This table holds longitudinal speed of sound, elastic constant C11, density and shear modulus for 10 crystals of space group R3m. The values come from PET-OMat-S calculations run in UPET 0.3.1.

| crystal | longitudinal speed of sound (km/s) | C11 (GPa) | density (g/cm³) | shear modulus (GPa) |
|---|---|---|---|---|
| Ni3Ag4Ir | 4.32 | 245.17 | 11.3 | 49 |
| Sc3HfRu8 | 5.30 | 285.24 | 9.5 | 50 |
| TiTaSiC | 5.28 | 251.08 | 8.2 | 42 |
| Hg5Te2S3 | 2.83 | 57.56 | 7.3 | 14 |
| MgHg4SeS4 | 3.31 | 70.81 | 6.4 | 16 |
| Y2Sc2InN5 | 7.32 | 325.42 | 5.7 | 106 |
| Y3Sc3InN7 | 7.51 | 328.68 | 5.6 | 110 |
| VCoNiSi3 | 6.90 | 258.09 | 5.3 | 69 |
| Li2Zn2AsP | 5.51 | 125.91 | 4.1 | 50 |
| Al4GaN5 | 9.58 | 380.78 | 3.8 | 121 |

There is a tendency for the longitudinal speed of sound to be higher in crystals whose shear modulus is higher. The tendency does not hold for Ni3Ag4Ir and TiTaSiC. The shear modulus of Ni3Ag4Ir is higher, at 49 GPa against 42 GPa, but its longitudinal speed of sound is lower: 4.32 km/s against 5.28 km/s.